**Computed formation energy and density of selected crystals that contain tin**

Listed below are the calculated formation energy and density of 10 crystals that contain tin. The calculations were done with LDA in VASP.

| crystal | structure | formation energy (eV/atom) | density (g/cm³) |
|---|---|---|---|
| TiSnTe2S2 | Pm | -0.66 | 5.42 |
| Ag5AuSn6 | P-3m1 | -0.07 | 9.20 |
| SiGe2Sn | Cm | 0.05 | 5.05 |
| Cd3Sn2TeSe4 | I4mm | -0.40 | 6.97 |
| SnBi2Te4 | I-4m2 | -0.12 | 7.40 |
| Ge9Sn | R3m | 0.03 | 5.49 |
| PdSn4 | Ccce | -0.28 | 8.39 |
| TaSn2BiO6 | Fm-3m | -1.79 | 8.04 |
| Ba6GeSnO2 | P4/mmm | -1.51 | 5.75 |
| Ge7Sn | R3 | 0.12 | 6.06 |

At the two ends of the range in density are Ag5AuSn6, with 9.20 g/cm³, and SiGe2Sn, with 5.05 g/cm³. We find no clear connection between the formation energy and the density for these crystals. The 4 crystals that contain germanium have a mean density of 5.59 g/cm³, compared with 7.57 g/cm³ for the remaining crystals.